The table below lists the volume per atom, lattice parameter c and band gap of 11 crystals of space group I4/mcm that contain oxygen, calculated with HSE06 in VASP 6.6.1.

```
crystal,volume per atom (Å³),c (Å),band gap (eV)
SrZrO3,13.87,8.33,5.2
SnPbO3,13.44,8.26,3.0
SrHfO3,13.55,8.25,5.7
CaZrO3,13.15,8.22,5.4
SrSnO3,13.23,8.22,3.5
CaSnO3,12.54,8.10,4.1
ZrZnO3,12.38,7.87,2.1
SrTiO3,11.84,7.80,3.4
CaTiO3,11.15,7.75,3.8
CdTiO3,11.03,7.64,3.3
TiZnO3,10.36,7.35,3.1
```

On the whole, the volume per atom follows the lattice parameter c. Where the lattice parameter c is larger, the volume per atom is usually larger too. Among the crystals that break the pattern are SnPbO3 and SrHfO3, where a larger lattice parameter c for SnPbO3 (8.26 Å against 8.25 Å) goes with a smaller volume per atom (13.44 Å³ against 13.55 Å³). The lattice parameter c ranges from 7.35 Å for TiZnO3 to 8.33 Å for SrZrO3. The lattice parameter c follows no steady course down the group in the series SrTiO3 7.80 Å, SrZrO3 8.33 Å, SrHfO3 8.25 Å.